Crystals of three elements: computed maximum atomic spin moment and formation energy

The table lists maximum atomic spin moment and formation energy for 6 crystals of three elements, calculated at the r2SCAN level with VASP. Values of mean atomic mass come from the chemical formula rather than from the calculations.

```json
[
  {"crystal": "Cr3NiSb4 (P-3m1)", "max. spin moment of an atom (μB)": 3.5, "mean atomic mass (u)": 87.7, "formation energy (eV/atom)": -0.148},
  {"crystal": "VClF3 (cubic perovskite)", "max. spin moment of an atom (μB)": 1.8, "mean atomic mass (u)": 28.7, "formation energy (eV/atom)": -2.167},
  {"crystal": "NbCo6Mo (P4/mmm)", "max. spin moment of an atom (μB)": 1.6, "mean atomic mass (u)": 67.8, "formation energy (eV/atom)": 0.081},
  {"crystal": "CaMn2Se3 (P-3m1)", "max. spin moment of an atom (μB)": 4.5, "mean atomic mass (u)": 64.5, "formation energy (eV/atom)": -1.339},
  {"crystal": "In2CuO4 (spinel)", "max. spin moment of an atom (μB)": 0.6, "mean atomic mass (u)": 51.0, "formation energy (eV/atom)": -1.391},
  {"crystal": "Ti5V3O16 (P1)", "max. spin moment of an atom (μB)": 1.0, "mean atomic mass (u)": 27.0, "formation energy (eV/atom)": -3.088}
]
```

As a rule, though not strictly, mean atomic masses and formation energies rise together in this table. The tendency does not hold for Cr3NiSb4 and NbCo6Mo. With a higher mean atomic mass (87.7 u against 67.8 u), Cr3NiSb4 still has a lower formation energy (-0.148 eV/atom against 0.081 eV/atom).